Table of formation energy, volume per atom and maximum atomic spin moment for crystals of space group P2/c

For 9 crystals of space group P2/c the calculated formation energy, volume per atom and maximum atomic spin moment are given below. The calculations used PBE+U and were run in VASP. The mean atomic mass is fixed by the formula and is not an output of the calculations.

```
crystal    mean atomic mass (u)  formation energy (eV/atom)  volume per atom (Å³)  max. spin moment of an atom (μB)
K2V2OF10                     26                      -2.959                 16.68                               0.0
Li2VNi3O8                    26                      -1.567                 10.56                               1.2
LiGdMo2O8                    40                      -2.556                 12.79                               6.8
Rb2VCrF8                     35                      -3.163                 16.09                               2.9
FeNiCu2O4                    38                      -1.174                 11.50                               4.2
NaV2NiO7                     27                      -1.989                 12.00                               1.4
Li2VTlO4                     42                      -1.953                 11.12                               1.8
MnWO4                        50                      -2.230                 12.19                               4.6
FeWO4                        51                      -2.037                 11.84                               3.8
```

Of all entries, FeNiCu2O4 shows the highest formation energy (-1.174 eV/atom) and Rb2VCrF8 the lowest (-3.163 eV/atom). There is a tendency for the volume per atom to go down as the formation energy goes up, with some exceptions.

For K2V2OF10 and Rb2VCrF8 the order is different: K2V2OF10 has the higher formation energy (-2.959 eV/atom versus -3.163 eV/atom), while its volume per atom (16.68 Å³) is larger than that of Rb2VCrF8 (16.09 Å³). Taking the 3 crystals that contain nickel separately, their mean formation energy comes to -1.577 eV/atom, while the others average -2.483 eV/atom.